A table of band gaps for crystals that contain oxygen

Calculations with r2SCAN in GPAW provide the band gaps of the 14 crystals that contain oxygen gathered in the table below. The crystal structures used here had been relaxed beforehand with PBEsol. The mean atomic mass in the table is not a result of the calculations but follows directly from the chemical formula.

| crystal | structure | mean atomic mass (u) | band gap (eV) |
|---|---|---|---|
| LiAlO2 | R3m | 16 | 2.77 |
| Al2SeO2 | I4/mmm | 33 | 0.00 |
| Mg2ZnCdO4 | P4/mmm | 36 | 0.83 |
| CuO | P4_2/mmc | 40 | 0.00 |
| NbO2 | C2/m | 42 | 0.00 |
| MgSc2In2CdO8 | Pm | 42 | 2.13 |
| Zr2HfNbO8 | I-42m | 48 | 0.00 |
| AlBiO3 | R3c | 57 | 3.32 |
| ZrHf3O8 | C222 | 63 | 4.86 |
| BaZrSnPbO6 | Pmm2 | 65 | 3.70 |
| TiRuBi2O6 | R-3 | 66 | 0.58 |
| KAuO2 | P2_1/c | 67 | 1.25 |
| WO2 | rutile | 72 | 0.00 |
| TaBiO4 | Cmmm | 76 | 2.05 |

If one sets the mean atomic mass against the band gap, no consistent pattern emerges for these crystals. Among the 3 crystals that contain zirconium, the band gap is 2.85 eV on average, while the remaining crystals give a mean of 1.18 eV.